# Minimum optical phonon frequency, elastic constant C12 and longitudinal speed of sound for a set of crystals of space group R-3m

Calculated with PET-OMat-S in UPET 0.3.1, the minimum optical phonon frequency, elastic constant C12 and longitudinal speed of sound of 9 crystals of space group R-3m are collected in the table below.

| crystal | min. optical phonon at Γ (cm⁻¹) | C12 (GPa) | longitudinal speed of sound (km/s) |
|---|---|---|---|
| Al4CdPt | 57 | 69.2 | 4.5 |
| Al2Cu5Ag | 61 | 91.9 | 4.7 |
| AuIrSe2 | 64 | 51.5 | 3.6 |
| Ni4Pt | 65 | 155.1 | 5.3 |
| Al2Cu2Ag | 73 | 98.6 | 4.9 |
| IrRuSi4 | 73 | 138.7 | 5.7 |
| NiRuSi4 | 85 | 132.1 | 6.1 |
| LiYTe2 | 88 | 18.9 | 3.4 |
| Li2TaCo3O8 | 92 | 92.2 | 6.0 |

The highest longitudinal speed of sound in the table belongs to NiRuSi4 (6.1 km/s), the lowest to LiYTe2 (3.4 km/s). As a general tendency, a higher elastic constant C12 goes with a higher longitudinal speed of sound in this table.

Against the tendency, Ni4Pt shows a higher elastic constant C12 than NiRuSi4 (155.1 GPa vs. 132.1 GPa), while its longitudinal speed of sound is lower (5.3 km/s vs. 6.1 km/s). With an elastic constant C12 of 91.9 GPa for Al2Cu5Ag and 92.2 GPa for Li2TaCo3O8, the two are close in elastic constant C12. Their longitudinal speeds of sound, 4.7 km/s and 6.0 km/s, are not.